**Table of calculated density, degree of spin polarisation near the Fermi level, net spin moment per atom and volume per atom: crystals that contain chlorine**

Listed below are the density, degree of spin polarisation near the Fermi level, net spin moment per atom and volume per atom of 11 crystals that contain chlorine, as calculated with PBE+D3(BJ) in VASP.

\begin{tabular}{lrrrrr}
\hline
crystal & structure & density (g/cm³) & degree of spin polarisation (\%) & net moment per atom (μB) & volume per atom (Å³) \\
\hline
VBiAs2Cl2 & P-6m2 & 6.318 & 55.9 & 0.15 & 21.06 \\
NbFeAs2Cl2 & P-6m2 & 5.718 & 23.9 & 0.04 & 17.88 \\
VSbN2Cl2 & R3m & 4.632 & 24.1 & 0.05 & 16.23 \\
LiDyPCl & R3m & 4.627 & 98.9 & 1.25 & 21.16 \\
NiIrCl6 & C2 & 4.458 & 82.3 & 0.13 & 21.59 \\
VInAs2Cl2 & Amm2 & 4.274 & 18.0 & 0.12 & 25.03 \\
CuCl2 & CdI2 type & 3.803 & 98.3 & 0.33 & 19.57 \\
ZnCu2Cl6 & C2/m & 3.634 & 96.6 & 0.22 & 20.57 \\
VCl3 & R-3 & 2.976 & 100.0 & 0.50 & 21.94 \\
BeCuCl4 & P-4m2 & 2.865 & 5.4 & 0.04 & 20.70 \\
TiVCl6 & P-31m & 2.757 & 72.2 & 0.25 & 23.45 \\
\hline
\end{tabular}

A broad positive relation between degree of spin polarisation near the Fermi level and net spin moment per atom is seen: the crystals with a higher degree of spin polarisation near the Fermi level mostly show a larger net spin moment per atom. An exception to this tendency is provided by NbFeAs2Cl2 and VInAs2Cl2: NbFeAs2Cl2 has the higher degree of spin polarisation near the Fermi level of the two (23.9 % against 18.0 %), yet its net spin moment per atom (0.04 μB) is smaller than that of VInAs2Cl2 (0.12 μB). Values of the degree of spin polarisation near the Fermi level range from 5.4 % for BeCuCl4 to 100.0 % for VCl3.